Using GPAW with PBE0@PBE, we obtained the minimum direct gaps of 11 crystals of space group P-4m2, listed in the table below. Structures used here come from earlier relaxations with PBEsol. No calculation was needed for the mean atomic mass, which follows from the formula.

| crystal | minimum direct gap (eV) | mean atomic mass (u) |
|---|---|---|
| KLiH2O2 | 5.946 | 13.34 |
| KLiH2S2 | 4.931 | 18.70 |
| YNbO4 | 4.800 | 40.97 |
| GaAlN2 | 4.741 | 31.18 |
| HfSnO4 | 4.371 | 60.20 |
| KLiH2Se2 | 4.155 | 34.33 |
| MgCdS2 | 3.858 | 50.21 |
| MgCdSe2 | 3.108 | 73.66 |
| AlInAs2 | 2.067 | 72.91 |
| RbSrInP2 | 1.977 | 69.97 |
| AlGaIn2Sb4 | 1.423 | 101.67 |

In most pairs of crystals, the one with the larger minimum direct gap has the lower mean atomic mass. MgCdSe2 and RbSrInP2 go against this tendency. MgCdSe2 has the larger minimum direct gap (3.108 eV against 1.977 eV), yet its mean atomic mass, 73.66 u, is higher than that of RbSrInP2, 69.97 u. The series KLiH2O2 5.946 eV, KLiH2S2 4.931 eV, KLiH2Se2 4.155 eV replaces one element by the next heavier one in its group. The minimum direct gap drops each time.

It remains open from these calculations whether all of the crystals can be made, since some exist only on paper.